Debye temperature, formation energy and shear modulus for a set of crystals that contain tantalum

We report calculated Debye temperature, formation energy and shear modulus for 14 crystals that contain tantalum. Calculations used PBEsol in the unnamed code.

| crystal | structure | elastic Debye temperature (K) | formation energy (eV/atom) | shear modulus (GPa) |
|---|---|---|---|---|
| TaW2Mo2C5 | P-6m2 | 657.2 | -0.24 | 241.56 |
| Ta3Mo3CN5 | P2 | 662.0 | -0.87 | 233.42 |
| Ta3Mo3C4N2 | P2 | 658.4 | -0.57 | 228.01 |
| Ta3NbC4 | Cmmm | 619.0 | -0.67 | 225.22 |
| ZrTaN2 | Pmma | 577.1 | -1.53 | 169.89 |
| TaCo3 | Cu3Au type | 502.8 | -0.28 | 151.41 |
| ZrTaSi | Ima2 | 444.6 | -0.70 | 117.13 |
| ScTaRu2 | Heusler | 412.1 | -0.60 | 109.68 |
| TaCo5 | C2/m | 445.5 | -0.08 | 104.99 |
| LiTaTeO6 | Imma | 541.4 | -1.88 | 83.59 |
| Ti2TaPd3Ge3 | Amm2 | 385.7 | -0.65 | 81.21 |
| Ti2TaW5 | I4/mmm | 283.9 | -0.03 | 70.82 |
| TiTaMo | P3m1 | 314.1 | -0.09 | 62.37 |
| TaNbSi | P3m1 | 262.1 | -0.05 | 39.22 |

Crystals with a higher shear modulus tend to have a higher Debye temperature. For ZrTaSi and LiTaTeO6 the trend does not hold: ZrTaSi has the higher shear modulus (117.13 GPa, 83.59 GPa for LiTaTeO6), and its Debye temperature of 444.6 K is lower than the 541.4 K of LiTaTeO6. The Debye temperature averages 649.1 K over the 4 entries that contain carbon and 416.9 K over all other entries. The Debye temperature of Ta3Mo3CN5, 662.0 K, is the maximum of the set. The minimum, 262.1 K, belongs to TaNbSi.